Crystals of space group Cm: calculated effective hole mass and band gap

Table 1 gives calculated values of effective hole mass and band gap for 15 crystals of space group Cm. The calculations used LAK and were run in VASP. Before these calculations, all structures had been relaxed with r2SCAN.

| crystal | hole mass (mₑ) | band gap (eV) |
|---|---|---|
| MgZnSe2 | 0.503 | 3.042 |
| Cd4TeSe2S | 0.331 | 1.020 |
| Si2Sn3 | 0.110 | 0.615 |
| ZnCd5Se5S | 0.346 | 1.498 |
| In5SbAs3P | 0.095 | 0.429 |
| MgZnSiO4 | 3.149 | 3.217 |
| Mg2Zn5CdO8 | 0.969 | 1.524 |
| In4BP5 | 0.218 | 0.844 |
| Al2AsP | 0.339 | 2.173 |
| K2Na2H4SeS3 | 0.988 | 3.610 |
| Al5SbAs3P | 0.373 | 1.562 |
| MgCd4HgS6 | 0.511 | 1.806 |
| Ga5InSb5As | 0.071 | 0.396 |
| Al5InP6 | 0.400 | 2.150 |
| Ga5SbAs3P | 0.165 | 1.174 |

Crystals with a larger band gap tend to have a larger effective hole mass. A counterexample is found in Al2AsP and Mg2Zn5CdO8. With 2.173 eV against 1.524 eV, Al2AsP has the larger band gap. With 0.339 mₑ against 0.969 mₑ, its effective hole mass is still smaller than that of Mg2Zn5CdO8. Averaged over the 4 crystals that contain magnesium, the effective hole mass is 1.283 mₑ. For the rest of the table the mean is 0.312 mₑ. MgZnSiO4 shows the largest effective hole mass in the table, with 3.149 mₑ. Ga5InSb5As lies at the other end, with 0.071 mₑ. The series Al5SbAs3P 0.373 mₑ, Ga5SbAs3P 0.165 mₑ, In5SbAs3P 0.095 mₑ differs only in one element, taken from successive rows of one group. Along it, the effective hole mass decreases at each step. Such results say nothing about whether each crystal can actually be made. Some of the crystals have so far been described only on paper.